Calculations with PBEsol in VASP were carried out for 7 crystals of space group Cmmm that contain lead, and the resulting transverse speed of sound, minimum optical phonon frequency and volume per atom are collected below.

| crystal | transverse speed of sound (km/s) | min. optical phonon at Γ (cm⁻¹) | volume per atom (Å³) |
|---|---|---|---|
| SrZr2PbO6 | 3.6 | −86 | 13.9 |
| In3Pb | 0.9 | 29 | 26.8 |
| GePbO4 | 2.5 | 49 | 11.7 |
| Mg3PbSe2S2 | 2.8 | 57 | 21.1 |
| Si2SnPbO8 | 4.0 | 84 | 10.4 |
| SiSn2PbO8 | 3.5 | 84 | 11.4 |
| SiGe2PbO8 | 3.9 | 97 | 10.1 |

Values of the transverse speed of sound range from 0.9 km/s for In3Pb to 4.0 km/s for Si2SnPbO8. A larger volume per atom mostly goes with a lower transverse speed of sound. An exception is seen for SrZr2PbO6 and GePbO4: SrZr2PbO6 has the larger volume per atom of the two (13.9 Å³ against 11.7 Å³), yet its transverse speed of sound is higher (3.6 km/s against 2.5 km/s). The phonon frequencies are tabulated with imaginary values shown as negative. Any such value implies that the structure, in this form, is not stable. Whether each of these crystals can actually be made is not established by such calculations, and some exist only on paper.